We calculated the change in volume per atom and distance to the site's neighbours of 11 point defects in crystals that contain selenium. The method was PBE+D3(BJ), and the program was GPAW. The results are in the table.

| crystal | crystal structure | defect | change in volume (%) | mean distance to neighbours (Å) |
|---|---|---|---|---|
| Mo2TeSe3 | Pmn2_1 | Sb-doped, cell of 24 atoms | 3.40 | 2.831 |
| Ga2In6Se5S3 | Pm | 10% Br | 1.07 | 2.776 |
| Ga4TeSe2S | R3m | Cl-doped, cell of 32 atoms | 0.93 | 2.678 |
| Al2Se2BrCl | Pmm2 | 12.5% Sb, −1.2% biaxial strain in the (001) plane | 1.99 | 2.680 |
| In2SeS | P-6m2 | 6.25% Zn | -2.00 | 2.448 |
| Sn4Se3S5 | Cm | I-doped, cell of 24 atoms | 2.79 | 3.033 |
| ZrTeSe | P-6m2 | 25% As | -3.47 | 2.593 |
| Sn2TeSeS2 | P3m1 | 12.5% Bi, −0.75% biaxial strain in the (0001) plane | 1.31 | 2.937 |
| W3MoSe4S4 | P-6m2 | Cl-doped, cell of 36 atoms | -0.63 | 2.478 |
| Sn2SeS3 | P3m1 | As-doped, cell of 24 atoms | -1.98 | 2.692 |
| WMoSeS3 | P3m1 | 3.7% P | -0.51 | 2.436 |

Of all the crystals, Sb-doped Mo2TeSe3 reached the largest change in volume per atom: 3.40 %. ZrTeSe with 25% As had the smallest change in volume per atom: -3.47 %. A larger change in volume per atom generally went with a larger distance to the site's neighbours. This was a tendency, not a strict rule. WMoSeS3 with 3.7% P went against this. Its change in volume per atom was larger than that of ZrTeSe with 25% As (-0.51 % against -3.47 %). Yet its distance to the site's neighbours was smaller: 2.436 Å against 2.593 Å.